For 7 crystals of two elements, the median optical transition energy and onset of strong absorption given below were calculated with r2SCAN+rVV10 (shifted to the HSE06 gap) using VASP 6.6.1. Mean atomic masses derive from the formulas, not from the calculations.

```
crystal            median optical transition energy (eV)  mean atomic mass (u)  onset of absorption above 10 per μm (eV)
GeH4 (P2_12_12_1)                                   9.60                  15.3                                       7.6
Ge2O3 (R-3)                                         9.07                  38.7                                       4.6
MoO3 (P2_1/m)                                       7.11                  36.0                                       4.3
Sn2O3 (R-3)                                         7.14                  57.1                                       3.7
PbS (Cmcm)                                          3.86                 119.6                                       2.2
WSe2 (P6_3/mmc)                                     4.92                 113.9                                       2.2
SnSe (Pnma)                                         3.45                  98.8                                       1.8
```

- SnSe has the lowest onset of strong absorption (1.8 eV), and GeH4 the highest (7.6 eV).
- A higher median optical transition energy tends to go with a higher onset of strong absorption.
- Sn2O3 departs from this: its median optical transition energy is higher than that of MoO3 (7.14 eV against 7.11 eV), yet its onset of strong absorption is lower (3.7 eV against 4.3 eV).